### Computed values for crystals of two elements: formation energy, volume per atom and density

Using PET-OMAD-S+D3(BJ) as implemented in UPET, the formation energy, volume per atom and density were computed for 15 crystals of two elements. The table summarizes these values. The mean atomic mass is not a result of the calculations. It follows directly from the chemical formula.

```
crystal    structure  formation energy (eV/atom)  volume per atom (Å³)  density (g/cm³)  mean atomic mass (u)
BeCl2      CdI2 type                      −1.321                16.578             2.67                 26.64
SiS2           I-42d                      −0.774                20.220             2.52                 30.74
Si3N4          I-43d                      −1.272                 9.482             3.51                 20.04
Ta3N5           Cmcm                      −1.181                12.498            10.18                 76.61
SiC      zinc blende                      −0.315                10.161             3.28                 20.05
GaAs            Pa-3                      −0.174                20.053             5.99                 72.32
AgCl       rock salt                      −0.428                19.329             6.16                 71.66
As2Se3          R-3m                      −0.129                21.217             6.05                 77.35
AlP      zinc blende                      −0.512                19.964             2.41                 28.98
CdSb            Pbca                       0.040                26.972             7.21                117.09
BeS         P4_2/mnm                      −1.119                14.424             2.36                 20.54
LiBr       CsCl type                      −1.516                19.688             3.66                 43.42
SiS2       CdI2 type                      −0.816                16.750             3.05                 30.74
MgS         P4_2/mnm                      −1.466                22.685             2.06                 28.18
BP       zinc blende                      −0.459                11.279             3.08                 20.89
```

The largest volume per atom in the table belongs to CdSb (26.972 Å³), while Si3N4 has the smallest (9.482 Å³). In general, the volume per atom is larger where the mean atomic mass is higher, with some exceptions. Not every pair follows this rule. With 76.61 u against 28.18 u, Ta3N5 has a higher mean atomic mass than MgS, but its volume per atom is smaller: 12.498 Å³ compared with 22.685 Å³. Averaged over the 4 crystals that contain silicon, the volume per atom is 14.153 Å³. For the remaining crystals the mean is 18.608 Å³.